Point defects in crystals that contain aluminium: calculated maximum atomic spin moment, defect formation energy and density of states near the Fermi level

For 7 point defects in crystals that contain aluminium, the table lists the maximum atomic spin moment, defect formation energy and density of states near the Fermi level as computed with PBEsol. I ran all calculations in VASP.

| crystal | crystal structure | defect | max. spin moment of an atom (μB) | defect formation energy (eV) | DOS within 0.4 eV of the Fermi level (states/eV per atom) |
|---|---|---|---|---|---|
| Ti2Al3Co | Pmm2 | Al vacancy (site 2 of 6), cell of 47 atoms | 0.9 | 2.18 | 0.8 |
| NbAlCo2 | Heusler | Nb-on-Co antisite, cell of 32 atoms | 0.9 | 1.87 | 0.7 |
| Zr6Al2Fe | P-62m | Fe-on-Zr antisite (13-fold site), cell of 27 atoms | 2.5 | 1.45 | 1.1 |
| AlCoCu2 | R-3m | Cu vacancy, cell of 35 atoms | 1.7 | 1.28 | 0.7 |
| AlFe3 | Fm-3m | Al-on-Fe antisite (next to 4 Al and 4 Fe), cell of 32 atoms | 2.3 | 0.72 | 0.9 |
| Al2CoCu | P4/mmm | Cu vacancy, cell of 31 atoms | 0.4 | 0.61 | 0.4 |
| Al3CoAg2 | P3m1 | Co-on-Ag antisite (next to 6 Ag, 3 Al and 3 Co), cell of 24 atoms | 1.1 | 0.17 | 0.6 |

In terms of maximum atomic spin moment, the Fe-on-Zr antisite in Zr6Al2Fe (2.5 μB) and the Cu vacancy in Al2CoCu (0.4 μB) mark the two ends of the set. A larger maximum atomic spin moment mostly goes along with a higher density of states near the Fermi level in this set. Compare the Cu vacancy in AlCoCu2 and the Al vacancy in Ti2Al3Co. The maximum atomic spin moment of the Cu vacancy in AlCoCu2 is larger (1.7 μB against 0.9 μB), but its density of states near the Fermi level is lower (0.7 states/eV per atom against 0.8 states/eV per atom), contrary to the tendency. The defects are treated as neutral, and each energy assumes that atoms are exchanged with the pure elements.